Minimum direct gaps of crystals of space group C2

We calculated the minimum direct gaps of 14 crystals of space group C2 with PBE, using GPAW 26.7.0. The results are listed below. Before the calculations, each structure was relaxed using PBEsol. The mean atomic mass was obtained from the formula and is not an output of the runs.

| crystal | minimum direct gap (eV) | mean atomic mass (u) |
|---|---|---|
| Si5Ge6Pb | 0.5 | 65 |
| Ge2SnO6 | 2.8 | 40 |
| TiGe2O6 | 4.3 | 32 |
| Hf3Si3N8 | 1.7 | 52 |
| TiC2O6 | 3.5 | 19 |
| ZnIn4CdSe8 | 0.9 | 91 |
| BaLaBiCl8 | 3.2 | 70 |
| TiSi2O6 | 4.4 | 22 |
| Zr2HfO6 | 4.7 | 51 |
| SiSnSe2S2 | 1.7 | 61 |
| Si3SnO8 | 3.6 | 28 |
| Si3CO8 | 6.0 | 19 |
| HfSi2O6 | 5.4 | 37 |
| BaSrGa4Te8 | 0.6 | 109 |

The minimum direct gap and the mean atomic mass tend to move in opposite directions: a larger minimum direct gap usually comes with a lower mean atomic mass. HfSi2O6 and TiC2O6 go against this tendency. HfSi2O6 has the larger minimum direct gap (5.4 eV against 3.5 eV), yet its mean atomic mass is higher: 37 u against 19 u. Zr2HfO6 and Si3SnO8 also go against the tendency. With 4.7 eV, Zr2HfO6 has a larger minimum direct gap than Si3SnO8 with 3.6 eV. Its mean atomic mass is nevertheless higher: 51 u against 28 u. Si3CO8 has the largest minimum direct gap in the table, 6.0 eV, and Si5Ge6Pb has the smallest minimum direct gap, 0.5 eV. Averaged over the 8 crystals that contain oxygen, the minimum direct gap is 4.3 eV. For the rest it is 1.4 eV.